Listed below are 15 crystals of space group P3m1 with their density and elastic constant C13, as obtained from PBEsol calculations in VASP 6.6.1.

```
crystal,density (g/cm³),C13 (GPa)
Cd3HgTe2Se2,6.30,32.48
MgZn2CdS4,3.84,46.54
MgZnPI,3.70,10.90
Ga3InSb2As2,5.51,26.58
Zn3TeS2,4.88,39.38
Ga5InAs6,5.35,29.72
NbWC,12.29,181.13
Ca2PCl,2.20,24.56
Cd3Te2S,5.59,31.99
HfMoSi,9.68,138.00
Cd2HgSeS2,6.02,41.27
Si2PbC3,6.52,62.17
MgZn8CdO10,5.56,104.86
GaIn2Sb2As,5.61,28.93
ZrNb3C2N2,7.94,175.63
```

Crystals with a higher density tend to have a higher elastic constant C13 as well. One deviation is found for GaIn2Sb2As and MgZn2CdS4. The density is 5.61 g/cm³ for GaIn2Sb2As and 3.84 g/cm³ for MgZn2CdS4, while the elastic constant C13 is 28.93 GPa and 46.54 GPa, so the elastic constant C13 of GaIn2Sb2As is lower despite its higher density. A similar density does not imply a similar elastic constant C13, as seen for Cd3Te2S (5.59 g/cm³, 31.99 GPa) and MgZn8CdO10 (5.56 g/cm³, 104.86 GPa).